**Films with (0001) faces: density of states near the Fermi level, work function and surface energy**

Using PBE in VASP 6.6.1, we calculated the density of states near the Fermi level, work function and surface energy of 9 films with (0001) faces, and the results are listed below.

| crystal | crystal structure | film | DOS within 0.2 eV of the Fermi level (states/eV per atom) | work function (eV) | surface energy (J/m²) |
|---|---|---|---|---|---|
| Cs(0001) | hcp | 13.2 Å | 1.2 | 2.11 | 0.060 |
| NbGe2(0001) | P6_222 | 9.1 Å | 0.9 | 4.21 | 1.740 |
| Co3Mo(0001) | P6_3/mmc | 6.1 Å | 1.0 | 4.96 | 2.597 |
| Sm(0001) | hcp | 6.1 Å | 7.4 | 2.88 | 0.562 |
| Re(0001) | P6_3/mmc | 15.7 Å | 0.6 | 5.05 | 2.673 |
| Cr2CN(0001) | P-3m1 | 8.1 Å | 0.7 | 4.16 | 0.563 |
| VSi2(0001) | P6_222 | 10.6 Å | 0.9 | 4.15 | 2.163 |
| Ti(0001) | P6/mmm | 13.2 Å | 1.3 | 3.63 | 2.479 |
| Cu3Sn(0001) | P6_3/mmc | 8.6 Å | 0.3 | 4.41 | 0.873 |

There is a general tendency for the density of states near the Fermi level to be lower in crystals whose work function is larger. Exceptions exist. For Co3Mo(0001), the work function is 4.96 eV and the density of states near the Fermi level 1.0 states/eV per atom, for Cr2CN(0001) they are 4.16 eV and 0.7 states/eV per atom, so the work function of Co3Mo(0001) is larger while its density of states near the Fermi level is higher. At the top end of the work function range sits Re(0001) with 5.05 eV, and at the bottom end sits Cs(0001) with 2.11 eV.